### Films with (100) faces that contain oxygen: minimum direct gap, ionisation energy and electron affinity

The table lists the minimum direct gap, ionisation energy and electron affinity of 8 films with (100) faces that contain oxygen, calculated with optB88-vdW in SIESTA. The structures had been relaxed beforehand with PBEsol.

| crystal | crystal structure | film | minimum direct gap (eV) | ionisation energy (eV) | electron affinity (eV) |
|---|---|---|---|---|---|
| BaZnSO(100) | Cmcm | 3.9 Å | 3.06 | 4.6 | 1.486 |
| Sr2ZrHfO6(100) | I4/m | 11.5 Å | 3.86 | 6.0 | 2.121 |
| SrZrO3(100) | Pnma | 11.6 Å | 3.58 | 5.9 | 2.288 |
| Hf2N2O(100) | C2/m | 17.8 Å | 2.09 | 4.9 | 2.933 |
| Ga2O3(100) | C2/m | 17.9 Å | 2.17 | 7.3 | 5.114 |
| LaNbSi2O8(100) | I-4m2 | 3.4 Å | 1.17 | 6.8 | 5.587 |
| GeSnO4(100) | P-42_1m | 6.9 Å | 1.72 | 8.2 | 6.470 |
| HfGeO4(100) | Cmmm | 13.1 Å | 1.10 | 8.0 | 6.896 |

Broadly, a larger electron affinity goes with a smaller minimum direct gap in this set. Despite an electron affinity of 2.121 eV, larger than the 1.486 eV of BaZnSO(100), Sr2ZrHfO6(100) has a minimum direct gap of 3.86 eV, which is larger than the 3.06 eV of BaZnSO(100). In this set, the minimum direct gap is largest for Sr2ZrHfO6(100) (3.86 eV) and smallest for HfGeO4(100) (1.10 eV).